PBE calculations in VASP 6.6.1 give the formation energies shown below for 13 crystals of space group P4/nmm. Mean atomic masses come directly from the formulas, not from the calculations.

```
crystal    mean atomic mass (u)  formation energy (eV/atom)
Li2NdMnCu                    55                       0.158
CaTiBePb2                   102                       0.030
LiBeBi                       75                      -0.038
PdRuGe                       93                      -0.100
TiCu                         56                      -0.138
TmFe2Sb2                    105                      -0.171
Al4CoNi                      38                      -0.373
LaZn2InAs                    92                      -0.445
LaZn2GaAs                    83                      -0.511
LaIr2As2                    135                      -0.794
LaGaPd2Sb                   109                      -0.898
YScN2                        40                      -1.767
BaCdAsF                      86                      -1.850
```

Li2NdMnCu shows the highest formation energy here (0.158 eV/atom), while BaCdAsF shows the lowest (-1.850 eV/atom). Sorting by the mean atomic mass gives no clear trend in the formation energy.

Some of these crystals exist only on paper, and calculations of this kind do not show which can be made.